Results for crystals that contain cobalt: density of states near the Fermi level and maximum atomic spin moment

Calculations with LDA (VWN) in FLEUR MaX-R8.1 gave the density of states near the Fermi level and maximum atomic spin moment of the 8 crystals that contain cobalt listed here. These calculations started from structures that had already been relaxed with PBEsol. The column for mean atomic mass was derived from the chemical formula, not calculated.

\begin{tabular}{lrrrr}
\hline
crystal & structure & DOS within 0.2 eV of the Fermi level (states/eV per atom) & max. spin moment of an atom (μB) & mean atomic mass (u) \\
\hline
AlCo4Mo & F-43m & 1.394 & 0.0 & 59.78 \\
FeCo3 & Pmmm & 1.165 & 2.4 & 58.16 \\
Fe5Co3NiPt & P4mm & 0.950 & 2.7 & 70.98 \\
Co5Ru & C2/m & 1.614 & 1.5 & 65.96 \\
CoRu & R-3m & 1.376 & 0.3 & 80.00 \\
MnCoRuSi & F-43m & 0.558 & 2.8 & 60.76 \\
Co5CuPt2 & P3m1 & 0.891 & 1.8 & 93.55 \\
FeCoB & Fmmm & 0.957 & 1.6 & 41.86 \\
\hline
\end{tabular}

- The largest maximum atomic spin moment was found for MnCoRuSi, at 2.8 μB. The smallest maximum atomic spin moment belonged to AlCo4Mo, at 0.0 μB.
- Density of states near the Fermi level and maximum atomic spin moment tended to move in opposite directions: where the density of states near the Fermi level was higher, the maximum atomic spin moment was mostly smaller.
- One exception was FeCo3: its density of states near the Fermi level was higher than that of Co5CuPt2 (1.165 states/eV per atom against 0.891 states/eV per atom), yet its maximum atomic spin moment was larger (2.4 μB against 1.8 μB).
- The 3 crystals that contain iron had a mean maximum atomic spin moment of 2.2 μB, the others one of 1.3 μB.